# Distance to the site's neighbours and change in volume per atom of point defects in crystals that contain nickel

Using SevenNet with SevenNet-l3i5, the distance to the site's neighbours and change in volume per atom were calculated for 16 point defects in crystals that contain nickel. The table below shows what came out.

| crystal | crystal structure | defect | mean distance to neighbours (Å) | change in volume (%) |
|---|---|---|---|---|
| Ni4Pd3 | R-3m | 8.33% Li | 2.69 | -0.850 |
| FeNi4Ru3 | R-3m | 25% Co | 2.58 | -0.065 |
| AlGaNi2 | Heusler | Zn-doped, cell of 32 atoms | 2.53 | -0.040 |
| Co5Ni4Pd | P3m1 | 8.33% Fe | 2.51 | 0.139 |
| NiMo | P4/mmm | 12.5% W, +1.6% biaxial strain in the (001) plane | 2.66 | 0.151 |
| Ni5Cu3 | I4/mmm | 8.33% Mn | 2.51 | 0.191 |
| Ni7Si4 | P-6m2 | Cu-doped, cell of 33 atoms | 2.26 | 0.347 |
| Co3NiSi8 | Cmmm | 6.25% Ge | 2.36 | 0.991 |
| Zr3Ni3Sb4 | I-43d | Ir-doped, cell of 40 atoms | 2.73 | 1.007 |
| Al3CoNi | R3m | 14.3% Zn | 2.69 | 1.445 |
| ZnNi | P4/mmm | 25% Fe | 2.59 | 1.482 |
| MnNi2Sb | Heusler | 25% Li | 2.70 | 1.833 |
| FeNi5Pt2 | P4/mmm | 10% Pd | 2.64 | 2.552 |
| NiN2O6 | Pa-3 | P-doped, cell of 36 atoms | 1.48 | 2.779 |
| VNi2 | Immm | 20% Nb, −0.5% biaxial strain in the (100) plane | 2.60 | 3.255 |
| CaNi2 | cubic Laves | 25% Mn | 2.54 | 5.332 |

In this table, the distance to the site's neighbours and the change in volume per atom do not seem to be related in any clear way. Zn-doped AlGaNi2 and CaNi2 with 25% Mn have nearly the same distance to the site's neighbours, 2.53 Å and 2.54 Å, but their change in volume per atom differs clearly: -0.040 % against 5.332 %.